Point defects in crystals that contain titanium: distance to the site's neighbours and change in volume per atom

The table below lists the distance to the site's neighbours and change in volume per atom of 19 point defects in crystals that contain titanium, calculated with MACE-MPA-0+D3(BJ) in MACE 0.3.16.

```
crystal     crystal structure                                                                defect  mean distance to neighbours (Å)  change in volume (%)
TiNiSn                  I-4m2  Ir-doped, +0.75% biaxial strain in the (001) plane, cell of 24 atoms                           2.6477                 1.093
ZrTi3O8                    Cm                                             N-doped, cell of 36 atoms                           1.9296                 0.037
Ti2SnS6                 P-3m1                                                              16.7% Bi                           3.0649                 5.168
MgTiAu2Ge2                R3m                                            Si-doped, cell of 24 atoms                           2.8609                -0.723
ZrHf2TiO8                Pmm2                                                               6.25% N                           2.0319                 0.298
ZrTiSeS3                 P3m1                                            As-doped, cell of 24 atoms                           2.5333                -0.085
TiSi5N8                    Pm                                             O-doped, cell of 28 atoms                           1.8211                 0.186
Li2TiF6              P4_2/mnm                                            Fe-doped, cell of 36 atoms                           1.9324                 0.620
SrTiO3       cubic perovskite                                                              14.3% La                           2.7247                 0.160
TiSiC2                   P3m1                                                              11.1% Bi                           2.2307                 3.152
Zr2TiSiO8               I-4m2                                            La-doped, cell of 36 atoms                           2.4144                 4.146
TiSiO4                  F-43m                                                                25% Ta                           1.8568                 1.623
TiZnO3                   C2/m                                            In-doped, cell of 30 atoms                           2.1745                 1.930
HfTiPb2O6                I4mm                                            Sb-doped, cell of 40 atoms                           2.6058                -0.017
Ba2ZrTiO6               Fm-3m                                            Nb-doped, cell of 40 atoms                           2.0144                 1.295
Hf3Ti3N4O6               Amm2                                                              16.7% Cl                           2.4136                 7.753
Hf2TiVO8                   Pm                                            Ta-doped, cell of 24 atoms                           1.9496                -0.475
PbTiO3                   P4mm                                            Ge-doped, cell of 40 atoms                           2.5985                 0.798
BaSrTi2O6                  Pm                                                                 25% V                           1.9695                -0.564
```

The change in volume per atom and the distance to the site's neighbours vary largely independently of each other in these data. Si-doped MgTiAu2Ge2 shows the smallest change in volume per atom (-0.723 %), and Hf3Ti3N4O6 with 16.7% Cl the largest (7.753 %).